The table that follows reports the mean nearest-neighbour distance, band gap and ionisation energy of 14 films that contain indium, each calculated with PBE in Quantum ESPRESSO.

```
crystal           crystal structure                     film  mean nearest-neighbour distance (Å)  band gap (eV)  ionisation energy (eV)
In2BiAs(110)                      –  10 Å, As at the surface                                2.777            0.2                    4.57
GaInSb2(11-20)                  R3m                    6.8 Å                                2.734            0.2                    4.61
Al2InSbP2(010)                    –  12 Å, Sb at the surface                                2.429            0.3                    4.43
Al2GaInN4(100)                  I-4                   11.5 Å                                1.898            0.4                    4.75
InN(110)                zinc blende                    8.9 Å                                2.136            0.4                    5.16
In3Sb2P(11-20)                 P3m1                    6.8 Å                                2.719            0.5                    4.82
GaIn2As2P(11-20)               P3m1                    6.3 Å                                2.516            0.6                    5.08
InBP2(11-20)                      –    7 Å, P at the surface                                2.099            0.6                    4.84
YScInN3(11-20)                 P3m1                    6.7 Å                                2.148            0.9                    3.82
InAlN2(100)                  Pna2_1                    8.6 Å                                1.906            1.0                    5.26
InP(110)                          –    8 Å, P at the surface                                2.557            1.2                    5.24
In2O3(0001)                    R-3c                    9.8 Å                                2.103            1.4                    6.44
ScZnInO4(11-20)                 R3m                    3.4 Å                                1.978            2.3                    5.97
CsInI2(10-10)                 P-3m1                    9.0 Å                                3.422            2.6                    5.19
```

The ionisation energy and the band gap largely move together, so a higher ionisation energy mostly comes with a larger band gap. Compare InN(110) with YScInN3(11-20). The ionisation energy is higher for InN(110) (5.16 eV against 3.82 eV), but the band gap of InN(110) is smaller (0.4 eV against 0.9 eV). InAlN2(100) and CsInI2(10-10) have nearly the same ionisation energy (5.26 eV and 5.19 eV), but their band gap differs clearly, at 1.0 eV and 2.6 eV.